## Calculated layer spacing, energy above the bulk and mean nearest-neighbour distance of sheets that contain gallium

All entries in the table come from SevenNet-0+D3(BJ) calculations in SevenNet and give the layer spacing, energy above the bulk and mean nearest-neighbour distance of 11 sheets that contain gallium.

| crystal | form | layer spacing (Å) | energy above the bulk (J/m²) | mean nearest-neighbour distance (Å) |
|---|---|---|---|---|
| Ga2BiSbTe6 | 2 layers | 10.693 | 0.35 | 2.74 |
| GaInTeSe | 3 layers | 8.388 | 0.46 | 2.63 |
| GaIn3Se4 | 2 layers | 8.357 | 0.30 | 2.59 |
| GaTe | 2 layers | 7.601 | 0.32 | 2.55 |
| GaTlSeS | 3 layers | 7.826 | 0.43 | 2.53 |
| GaGeTe | 2 layers | 11.809 | 0.30 | 2.52 |
| Ga4TeSe3 | 2 layers | 8.326 | 0.31 | 2.47 |
| GaInS2 | 3 layers | 7.946 | 0.29 | 2.44 |
| Ga3InSe2S2 | 2 layers | 8.090 | 0.28 | 2.41 |
| Ga4SeS3 | 3 layers | 7.902 | 0.30 | 2.36 |
| GaS | 3 layers | 7.818 | 0.29 | 2.34 |

A higher energy above the bulk mostly goes with a larger mean nearest-neighbour distance, though not in every case. Exceptions exist. One is GaTlSeS, whose energy above the bulk of 0.43 J/m² is higher than the 0.30 J/m² of GaIn3Se4, while its mean nearest-neighbour distance of 2.53 Å is smaller than the 2.59 Å of GaIn3Se4. A further departure occurs for Ga4SeS3 and GaInS2: although Ga4SeS3 has a higher energy above the bulk (0.30 J/m² versus 0.29 J/m²), its mean nearest-neighbour distance (2.36 Å) is smaller than that of GaInS2 (2.44 Å).